Data brief: band gaps of crystals of space group Pmmm

For 10 crystals of space group Pmmm, the band gaps were calculated with GLLB-SC using GPAW. The results are tabulated below. The calculations used structures relaxed beforehand with r2SCAN. No calculation was needed for the mean atomic mass, which followed from the formula.

| crystal | mean atomic mass (u) | band gap (eV) |
|---|---|---|
| Pb8Se5S3 | 134 | 0.933 |
| Y3ScIn2N6 | 52 | 1.300 |
| TlPbI2Br | 149 | 2.461 |
| HfTiSi2O8 | 34 | 3.522 |
| ZrHfTi2O8 | 41 | 3.877 |
| HfTiO4 | 48 | 3.883 |
| ZrTiO4 | 34 | 3.891 |
| SnSiO4 | 35 | 4.157 |
| Zr3HfO8 | 48 | 6.343 |
| Si3GeO8 | 24 | 6.603 |

The band gap was largest for Si3GeO8, with 6.603 eV, and smallest for Pb8Se5S3, with 0.933 eV. The mean atomic mass mostly fell as the band gap rose across the table. Zr3HfO8 (band gap 6.343 eV, mean atomic mass 48 u) and HfTiSi2O8 (band gap 3.522 eV, mean atomic mass 34 u) did not fit: the crystal with the larger band gap had the higher mean atomic mass. The mean band gap was 4.611 eV for the 7 crystals that contain oxygen and 1.565 eV for all other entries.